For 6 crystals that contain arsenic, the minimum direct gaps were calculated with HSE06, using the unnamed plane-wave code, and the results are collected in the following table. The crystal structures had been relaxed beforehand with PBE+D3(BJ). It should be kept in mind that the mean atomic mass is determined by the formula, not by the calculations.

```
crystal    structure  mean atomic mass (u)  minimum direct gap (eV)
LiAsBr4         C2/m                 66.91                     2.93
AgAsBr4         C2/m                 83.73                     2.14
CuAsBr4         C2/m                 76.35                     1.51
B4AsN3          Pmm2                 20.02                     1.36
AlB3As4        P-6m2                 44.89                     0.94
BiAsTe2Se        R3m                123.61                     0.22
```

The minimum direct gap ranges from 0.22 eV for BiAsTe2Se to 2.93 eV for LiAsBr4. Comparing the mean atomic mass with the minimum direct gap across the table reveals no consistent pattern.